### Calculated maximum atomic spin moments of crystals with the spinel structure

For 6 crystals with the spinel structure, we calculated the maximum atomic spin moments with WC in FLEUR, and the results are collected in the table below. For the geometries, we relied on an earlier relaxation with PBEsol. Unlike the other columns, the mean atomic mass is obtained from the formula rather than from the calculations.

```
crystal  mean atomic mass (u)  max. spin moment of an atom (μB)
Ni2CuO4                    35                             0.351
LiV2O4                     25                             1.030
GeNi2O4                    36                             1.568
MnFe2O4                    33                             3.764
MnGa2O4                    37                             4.110
Mn2SiO4                    29                             4.261
```

In the present data, mean atomic mass and maximum atomic spin moment vary largely independently of each other.